## Calculated maximum shift of a host atom and density of states near the Fermi level for lithium interstitials in crystals that contain oxygen

Each row of the table is one of 7 lithium interstitials in crystals that contain oxygen, and the columns give the maximum shift of a host atom and density of states near the Fermi level. All values come from calculations with PBEsol, run in VASP.

```
crystal  crystal structure                             defect  max. shift of a host atom (Å)  DOS within 0.4 eV of the Fermi level (states/eV per atom)
IrWO5                 Amm2  Li interstitial, cell of 29 atoms                          1.101                                                       0.28
CoO                   R-3m  Li interstitial, cell of 29 atoms                          0.387                                                       0.82
CdO              rock salt  Li interstitial, cell of 33 atoms                          0.289                                                       0.04
CuO               P4_2/mmc  Li interstitial, cell of 33 atoms                          0.226                                                       0.56
CoNiO3                 R-3  Li interstitial, cell of 41 atoms                          0.157                                                       0.51
Cr3WO8                Cmmm  Li interstitial, cell of 25 atoms                          0.143                                                       0.30
NiAuO2            P6_3/mmc  Li interstitial, cell of 33 atoms                          0.092                                                       0.52
```

Of all crystals in the table, the Li interstitial in IrWO5 has the largest maximum shift of a host atom (1.101 Å) and the Li interstitial in NiAuO2 the smallest (0.092 Å). Comparing the density of states near the Fermi level with the maximum shift of a host atom across the table, no clear pattern appears.